Table of density of states near the Fermi level and volume per atom for crystals that contain niobium

In the table, 10 crystals that contain niobium are listed together with their density of states near the Fermi level and volume per atom, obtained from AM05 calculations performed in VASP 6.6.1. Unlike the other columns, the mean atomic mass is obtained directly from the composition.

```
crystal     structure  DOS within 0.2 eV of the Fermi level (states/eV per atom)  volume per atom (Å³)  mean atomic mass (u)
NbRu        CsCl type                                                        1.5                  15.4                    97
NbMo3            Cmmm                                                        0.5                  15.7                    95
Nb3Al           Pm-3n                                                        1.6                  17.2                    76
TaNbN2           Pmm2                                                        0.1                  10.6                    75
TiNbAl2Ru4     P4/mmm                                                        0.6                  14.0                    75
HfNb2C3         P-3m1                                                        0.3                  11.4                    67
NbN          wurtzite                                                        0.3                  13.1                    53
TiNbCl6         Fm-3m                                                        0.6                  27.5                    44
NbVCN            P3m1                                                        0.5                   9.6                    42
TiNbSi4        I4/mmm                                                        0.6                  16.1                    42
```

The volumes per atom range from 9.6 Å³ for NbVCN to 27.5 Å³ for TiNbCl6. A broad positive relation between density of states near the Fermi level and volume per atom is observed: a higher density of states near the Fermi level mostly goes with a larger volume per atom. Compare NbRu and TiNbCl6: the density of states near the Fermi level is higher for NbRu (1.5 states/eV per atom against 0.6 states/eV per atom), whereas the volume per atom of NbRu is smaller (15.4 Å³ against 27.5 Å³). This does not follow the tendency. TiNbAl2Ru4 and NbMo3 likewise depart from the tendency. The density of states near the Fermi level of TiNbAl2Ru4 is higher (0.6 states/eV per atom versus 0.5 states/eV per atom), but its volume per atom of 14.0 Å³ is smaller than the 15.7 Å³ obtained for NbMo3. Separating the 3 crystals that contain titanium from the others gives mean volumes per atom of 19.2 Å³ and 13.3 Å³, respectively.